Density, mean nearest-neighbour distance and formation energy for a set of crystals of four elements

The density, mean nearest-neighbour distance and formation energy of 17 crystals of four elements were calculated with PBEsol in GPAW, and the results are collected in the following table. The mean atomic mass is included for reference. It is derived from the formula rather than from the calculations.

\begin{tabular}{lrrrr}
\hline
crystal & mean atomic mass (u) & density (g/cm³) & mean nearest-neighbour distance (Å) & formation energy (eV/atom) \\
\hline
Ca2ZrTiO6 (Fm-3m) & 32 & 4.19 & 2.12 & -3.18 \\
ZrSi3Ge3C (Pmm2) & 51 & 4.32 & 2.18 & 0.09 \\
NbSi5Ge3C3 (P3m1) & 41 & 4.66 & 2.16 & 0.15 \\
ZrSnSe2S2 (Cc) & 72 & 4.89 & 2.56 & -0.88 \\
TiCoNi2Si4 (Pm) & 42 & 5.55 & 2.34 & -0.46 \\
SrLuCuS3 (Cmcm) & 70 & 5.75 & 2.48 & -1.73 \\
Ag2AuAsS4 (P-42m) & 77 & 5.82 & 2.35 & 0.01 \\
Ca2TaBiO6 (Fm-3m) & 57 & 6.26 & 2.20 & -2.31 \\
Ba2Hf2As3Br3 (P-6m2) & 110 & 6.72 & 2.85 & -1.25 \\
ScTa2InO8 (Cm) & 54 & 7.04 & 1.96 & -2.68 \\
ZrTiPb2O6 (I4mm) & 65 & 8.10 & 2.05 & -2.45 \\
HfGe3Pb5C3 (P3m1) & 122 & 9.19 & 2.48 & 0.96 \\
Ta2NbWP4 (P3m1) & 95 & 10.41 & 2.49 & -0.92 \\
Ta2NbWGe8 (Pmmm) & 102 & 10.79 & 2.73 & -0.26 \\
MnCo2Ni4Pt (I4/mmm) & 75 & 11.04 & 2.51 & -0.02 \\
Hf4Ta5NbSi6 (P3) & 118 & 11.69 & 2.63 & -0.66 \\
Pt5Ru2Si2Ge2 (P3m1) & 125 & 13.55 & 2.48 & -0.32 \\
\hline
\end{tabular}

The highest density in the table belongs to Pt5Ru2Si2Ge2 (13.55 g/cm³), the lowest density to Ca2ZrTiO6 (4.19 g/cm³). A higher density is, for most entries, accompanied by a higher mean atomic mass.

ScTa2InO8 and ZrSnSe2S2 run counter to this tendency. With 7.04 g/cm³, ScTa2InO8 has a higher density than ZrSnSe2S2 with 4.89 g/cm³, but a lower mean atomic mass: 54 u compared with 72 u. Although the atoms of ZrSnSe2S2 are heavier, it is the less dense of the two, because they take up more room: a volume per atom of 24.430 Å³ against 12.766 Å³ for ScTa2InO8. Since density is the mean atomic mass divided by the volume per atom, this accounts for the difference entirely. The comparison of ZrTiPb2O6 with Ag2AuAsS4 also departs from the trend. Although the density of ZrTiPb2O6 is higher (8.10 g/cm³ compared with 5.82 g/cm³), its mean atomic mass of 65 u is lower than the 77 u found for Ag2AuAsS4. The lower density of Ag2AuAsS4 compared with ZrTiPb2O6, despite its heavier atoms, follows from its volume per atom of 21.947 Å³, against 13.314 Å³. Density being mean atomic mass over volume per atom, no other factor is involved. Separating the 4 crystals that contain zirconium from the others gives mean densities of 5.38 g/cm³ and 8.34 g/cm³, respectively.